In this example, 14 crystals of space group R3m are compared. Their band gaps were calculated with PBE0@PBE, using GPAW. Before these calculations, the crystal structures had been relaxed with rev-vdW-DF2. It should be kept in mind that the mean atomic mass follows from the formula and is not a result of the calculations.

| crystal | mean atomic mass (u) | band gap (eV) |
|---|---|---|
| BiSbTe2Se | 133.0 | 0.500 |
| ZnSnTe2 | 109.8 | 0.784 |
| Ga2BiBr | 107.1 | 1.591 |
| HfSeS | 96.5 | 1.680 |
| WTe2 | 146.3 | 1.903 |
| WSeS | 98.3 | 2.041 |
| WSe2 | 113.9 | 2.078 |
| WS2 | 82.7 | 2.139 |
| GaInAsCl | 73.7 | 2.213 |
| Ga2AsBr | 73.6 | 2.393 |
| AlInAsCl | 63.0 | 2.409 |
| WO2 | 71.9 | 2.421 |
| MgPbS2 | 73.9 | 2.594 |
| BN | 12.4 | 6.091 |

For BN, the band gap is largest in the table, at 6.091 eV. For BiSbTe2Se, it is smallest, at 0.500 eV. In general, the mean atomic mass tends to be lower where the band gap is larger. This is a tendency, not a strict rule.

The trend does not hold everywhere. Compared with ZnSnTe2, WTe2 has a larger band gap (1.903 eV against 0.784 eV), but its mean atomic mass is higher (146.3 u against 109.8 u). The series WO2 2.421 eV, WS2 2.139 eV, WSe2 2.078 eV, WTe2 1.903 eV shows what happens when one element is moved down its group of the periodic table: the band gap decreases at every step. When the mean band gap is taken separately, 1.062 eV is obtained for the 3 crystals that contain tellurium and 2.514 eV for the others.